## Sheets that contain chlorine: calculated ionisation energy and band gap

Calculated ionisation energy and band gap of 6 sheets that contain chlorine are collected in the table. All values were obtained with HSEsol in VASP 6.6.1. Prior to these calculations, the structures were relaxed with PBE+D3(BJ).

| crystal | form | ionisation energy (eV) | band gap (eV) |
|---|---|---|---|
| ZrTiN2Cl2 | 2 layers | 7.3 | 2.02 |
| ZrNCl | single layer | 7.4 | 2.89 |
| NaBiCl4 | 2 layers | 8.3 | 3.64 |
| CdHgCl4 | single layer | 8.6 | 3.96 |
| TiCdCl6 | 2 layers | 8.7 | 3.27 |
| MgCl2 | parallel, Cl over a deeper Cl | 9.2 | 7.18 |

MgCl2 has the highest ionisation energy in the table, and ZrTiN2Cl2 has the lowest ionisation energy. A higher ionisation energy is, in most cases, accompanied by a larger band gap. Compared with NaBiCl4, TiCdCl6 has a higher ionisation energy (8.7 eV against 8.3 eV) but a smaller band gap (3.27 eV against 3.64 eV), contrary to the trend.